Here we have 13 crystals that contain sulfur, and for each one the density and maximum atomic spin moment were calculated with PBEsol, using VASP 6.6.1.

```
crystal                    density (g/cm³)  max. spin moment of an atom (μB)
VSn3Se2S6 (C2)                        4.55                             0.803
MnAg2SnS4 (I-42m)                     4.77                             4.089
Gd2SO2 (P-3m1)                        7.54                             6.777
Mn2SeS (P-6m2)                        5.77                             3.633
NdFeS3 (cubic perovskite)             5.44                             3.114
Ca3MnReS7 (I4mm)                      3.90                             3.069
Mn4Hg2SeS5 (P3m1)                     5.15                             4.335
Cr3Ag2TeSe5S (P31m)                   6.89                             0.606
FeCu3Se2S2 (Cmm2)                     5.09                             2.506
MnCrTeS (P3m1)                        6.47                             3.489
NaFeS2 (P4_12_12)                     2.82                             2.750
KCrAs2S7 (C2)                         2.84                             2.680
EuVS4 (I4_1/amd)                      3.76                             6.273
```

Gd2SO2 comes out with the largest maximum atomic spin moment in the table, 6.777 μB, while Cr3Ag2TeSe5S has the smallest, 0.606 μB. In this table the density and the maximum atomic spin moment don't show any clear relation to each other. The mean maximum atomic spin moment is 2.377 μB for the 5 crystals that contain selenium and 4.030 μB for all the rest.